We ran PET-OMat-S calculations in UPET 0.3.1 for 9 films with (010) faces. The table shows the resulting mean nearest-neighbour distance and surface energy.

```
crystal         crystal structure    film  mean nearest-neighbour distance (Å)  surface energy (J/m²)
Ga4SbAs2P(010)                 Cm  10.3 Å                                2.450                  0.493
YScInN3(010)                 Imm2   9.5 Å                                2.276                  0.844
Pd2SiGe(010)               P2_1/m   5.2 Å                                2.425                  1.028
CoP2(010)                  P2_1/c  11.1 Å                                2.186                  1.465
TiAl4W(010)                  Amm2   3.9 Å                                2.641                  1.695
NbMo(010)                    Cmmm   9.1 Å                                2.725                  2.376
VCoSi(010)                   Pnma   3.6 Å                                2.234                  2.460
W2Mo3(010)                   Fmmm   4.4 Å                                2.578                  2.806
FeCoB2(010)                Pmc2_1   3.9 Å                                1.865                  2.830
```

In surface energy, Ga4SbAs2P(010) sits at the bottom with 0.493 J/m². FeCoB2(010) sits at the top with 2.830 J/m². We see no clear link between the surface energy and the mean nearest-neighbour distance here. W2Mo3(010) and FeCoB2(010) match closely in surface energy, at 2.806 J/m² and 2.830 J/m². In mean nearest-neighbour distance they differ clearly, at 2.578 Å and 1.865 Å.